**Volume per atom, elastic constant C44 and elastic constant C13 for a set of crystals of space group I-4m2 that contain oxygen**

Calculations with MACE-MPA-0+D3(BJ) in MACE supply the volume per atom, elastic constant C44 and elastic constant C13 of 10 crystals of space group I-4m2 that contain oxygen, and these values make up the table below.

\begin{tabular}{lrrr}
\hline
crystal & volume per atom (Å³) & C44 (GPa) & C13 (GPa) \\
\hline
LuTaO4 & 14.3 & 30.52 & 128.7 \\
LaNbSi2O8 & 12.0 & 50.81 & 127.9 \\
Ge2CO2 & 12.4 & 50.93 & 60.4 \\
ZrHfTiSiO8 & 11.7 & 53.11 & 141.2 \\
LaTaSi2O8 & 11.9 & 60.68 & 127.0 \\
Mg2Zn3O5 & 12.0 & 69.48 & 117.1 \\
YNbSi2O8 & 11.3 & 73.80 & 129.0 \\
LaTaSiGeO8 & 12.3 & 78.67 & 138.0 \\
ScNbSi2O8 & 10.7 & 83.44 & 143.7 \\
ZrHfSiGeO8 & 11.5 & 84.24 & 143.6 \\
\hline
\end{tabular}

Among these crystals, LuTaO4 has the largest volume per atom and ScNbSi2O8 the smallest. A higher elastic constant C44 is generally accompanied by a smaller volume per atom in this table. The tendency does not hold in every case. Compare LaTaSiGeO8 and ZrHfTiSiO8: the former has the higher elastic constant C44 (78.67 GPa against 53.11 GPa), but its volume per atom is larger (12.3 Å³ against 11.7 Å³). The mean volume per atom is 11.6 Å³ among the 7 crystals that contain silicon and 12.9 Å³ among the rest. The series ScNbSi2O8 10.7 Å³, YNbSi2O8 11.3 Å³, LaNbSi2O8 12.0 Å³ differs only in one element, taken from successive rows of the same group. Along it, the volume per atom increases throughout. It should be borne in mind that calculations of this kind do not show whether all of these crystals can be made. Some of them exist only on paper.